## Calculated Poisson's ratio and mean nearest-neighbour distance of crystals of space group P-4m2

We calculated the Poisson's ratio and mean nearest-neighbour distance of 11 crystals of space group P-4m2 with LDA as implemented in CP2K, and the table that follows reports the values obtained.

```
crystal  Poisson's ratio  mean nearest-neighbour distance (Å)
SiGe2Sn             0.22                                 2.45
Ga2SbP              0.25                                 2.44
AlIn3P4             0.29                                 2.46
Ga2PN               0.27                                 2.09
GaInP2              0.27                                 2.40
B2AsN               0.16                                 1.76
ScAlN2              0.35                                 1.95
Zn2TeSe             0.30                                 2.49
GaAlP2              0.25                                 2.35
GaAlAs2             0.25                                 2.44
Si2GeC              0.29                                 2.05
```

The Poisson's ratio of ScAlN2, 0.35, is the highest in the set, whereas that of B2AsN, 0.16, is the lowest. The values of Poisson's ratio give no useful indication of the mean nearest-neighbour distance within this set of crystals.